## Computed minimum direct gap and formation energy of crystals that contain sulfur

This table holds calculated minimum direct gap and formation energy for 15 crystals that contain sulfur. The calculations used r2SCAN and were run in GPAW. Unlike the other columns, the mean atomic mass follows from the formula alone and needs no calculation.

```
crystal              minimum direct gap (eV)  formation energy (eV/atom)  mean atomic mass (u)
CaCo2S4 (spinel)                         1.3                       -0.83                  40.9
Mg5HgS6 (P3m1)                           1.9                       -1.44                  42.9
HfP2S6 (Fdd2)                            2.7                       -0.82                  48.1
Be3HgSe2S2 (Pmm2)                        1.9                       -0.81                  56.2
Ag3PS4 (Pmn2_1)                          1.6                       -0.27                  60.4
CdZnS2 (P-4m2)                           1.9                       -0.90                  60.5
ZnAg2SnS4 (I-4)                          0.9                       -0.52                  66.0
Mg2Cd2TeSeS2 (Amm2)                      1.6                       -1.07                  68.0
Mg2Cd2Te2SeS (Pmm2)                      1.6                       -0.96                  80.0
Ba2CdS3 (Pnma)                           2.6                       -1.91                  80.5
Cd6TeSe3S2 (P2)                          0.5                       -0.64                  91.9
CdPb2SeS2 (I4/mmm)                       1.2                       -0.66                 111.7
Pb8Se5S3 (Pmmm)                          0.5                       -0.67                 134.3
Pb6Te2SeS3 (C2/m)                        0.8                       -0.60                 139.5
Pb6Te3Se2S (C2/m)                        0.8                       -0.58                 151.3
```

- Where the minimum direct gap is larger, the mean atomic mass is mostly lower.
- Ba2CdS3 does not follow this: its minimum direct gap is larger than that of CaCo2S4 (2.6 eV against 1.3 eV), yet its mean atomic mass is higher (80.5 u against 40.9 u).
- Crystals that contain lead (4 of them) average 0.8 eV in minimum direct gap, while the others average 1.7 eV.